### Tungsten vacancies in crystals that contain sulfur: maximum shift of a host atom and outward shift of the neighbours

These are calculated values, not measured ones: maximum shift of a host atom and outward shift of the neighbours for 10 tungsten vacancies in crystals that contain sulfur, computed with PBE+D3(BJ) using VASP 6.6.1.

| crystal | crystal structure | defect | max. shift of a host atom (Å) | mean outward shift of neighbours (Å) |
|---|---|---|---|---|
| TiWSeS3 | P3m1 | W vacancy, cell of 23 atoms | 0.407 | 0.015 |
| W2SeS3 | P-6m2 | W vacancy (site 3 of 3), cell of 35 atoms | 0.069 | 0.037 |
| W4Se7S | P3m1 | W vacancy (site 3 of 4), cell of 35 atoms | 0.151 | 0.012 |
| NbW2MoS8 | P-6m2 | W vacancy, cell of 35 atoms | 0.304 | 0.001 |
| NbW3S8 | Pmm2 | W vacancy (site 3 of 3), cell of 23 atoms | 0.089 | 0.022 |
| W4TeS7 | P3m1 | W vacancy (site 3 of 4), cell of 35 atoms | 0.076 | 0.041 |
| W2Mo2SeS7 | Cm | W vacancy (next to 4 S and 2 Se), cell of 23 atoms | 0.463 | -0.010 |
| NbWSe2S2 | P3m1 | W vacancy, cell of 23 atoms | 0.139 | 0.013 |
| W2Mo2Se3S5 | P3m1 | W vacancy (site 1 of 2), cell of 35 atoms | 0.080 | 0.045 |
| WMoSe2S2 | P-6m2 | W vacancy, cell of 23 atoms | 0.081 | 0.023 |

The maximum shift of a host atom ranges from 0.069 Å for the W vacancy in W2SeS3 up to 0.463 Å for the W vacancy in W2Mo2SeS7. There is a tendency for the outward shift of the neighbours to be smaller where the maximum shift of a host atom is larger. Compare the W vacancy in TiWSeS3 with the W vacancy in W4Se7S: at 0.407 Å against 0.151 Å, the maximum shift of a host atom of the W vacancy in TiWSeS3 is larger, while its outward shift of the neighbours of 0.015 Å is larger than the 0.012 Å of the W vacancy in W4Se7S. The same happens with the W vacancy in W2Mo2Se3S5 and the W vacancy in W2SeS3. Although the W vacancy in W2Mo2Se3S5 has the larger maximum shift of a host atom, 0.080 Å against 0.069 Å, its outward shift of the neighbours of 0.045 Å is larger than that of the W vacancy in W2SeS3, which is 0.037 Å.